# Band gap and Young's modulus of crystals that contain nitrogen

We calculate the band gap and Young's modulus of 9 crystals that contain nitrogen. We use PBE and run the calculations in the unnamed plane-wave code. The table below shows the results.

```
crystal    structure  band gap (eV)  Young's modulus (GPa)
Al5InN6         P31m            2.9                    266
Ti6NbN7         R-3m            0.0                    446
Y2ScInN4        R-3m            0.9                    247
Hf3TiC2N2       P4mm            0.0                    449
Ge2SiN4       P2_1/m            2.6                    234
Ga3In2N5          C2            0.5                    199
ZrNbCN          P4mm            0.0                    396
YGa2N3         P-3m1            1.1                    190
Sc3InN4        Pm-3m            0.5                    317
```

The Young's modulus of Hf3TiC2N2 is 449 GPa. This is the highest value here. The lowest value belongs to YGa2N3, at 190 GPa. Crystals with a higher Young's modulus mostly have a smaller band gap. An exception is Al5InN6 against Ga3In2N5: Al5InN6 has the higher Young's modulus of the two (266 GPa against 199 GPa), yet its band gap of 2.9 eV is larger than that of Ga3In2N5 (0.5 eV). As a rule, PBE underestimates band gaps compared with measurement.